**Calculated density of states near the Fermi level, density and formation energy of crystals of three elements**

The following table gives the density of states near the Fermi level, density and formation energy of 12 crystals of three elements. Every value in it was calculated with r2SCAN in VASP.

| crystal | structure | DOS within 0.2 eV of the Fermi level (states/eV per atom) | density (g/cm³) | formation energy (eV/atom) |
|---|---|---|---|---|
| NiCu2Sn | P-6m2 | 0.6 | 8.0 | 0.3420 |
| NiPdGe2 | Pmc2_1 | 0.3 | 8.8 | -0.3408 |
| TaAlCo6 | P-6m2 | 1.0 | 10.0 | -0.0673 |
| MgCu2Ge | Heusler | 0.2 | 6.6 | -0.0049 |
| TaNb4As5 | C2/m | 0.5 | 8.4 | -0.3755 |
| VSiGe | Fdd2 | 0.5 | 6.2 | -0.2252 |
| TiWC | P3m1 | 0.2 | 10.8 | -0.5530 |
| AlNi4Ge3 | Im-3m | 0.4 | 8.1 | -0.1597 |
| V6BC3 | Amm2 | 0.5 | 6.3 | -0.5640 |
| ZnCu2Ge | Heusler | 0.3 | 8.2 | 0.1270 |
| VMoC2 | R-3m | 0.5 | 7.3 | -0.2576 |
| GeSn2Pb7 | Imm2 | 0.2 | 7.6 | 0.1700 |

If we sort the table by density, VSiGe comes at one end with 6.2 g/cm³ and TiWC at the other with 10.8 g/cm³. If there is a connection between density and formation energy in these crystals, the table does not show it clearly.

I would single out NiCu2Sn and AlNi4Ge3: close in density (8.0 g/cm³, 8.1 g/cm³), clearly apart in formation energy (0.3420 eV/atom, -0.1597 eV/atom). The 3 crystals that contain vanadium have a mean density of 6.6 g/cm³, the others one of 8.5 g/cm³.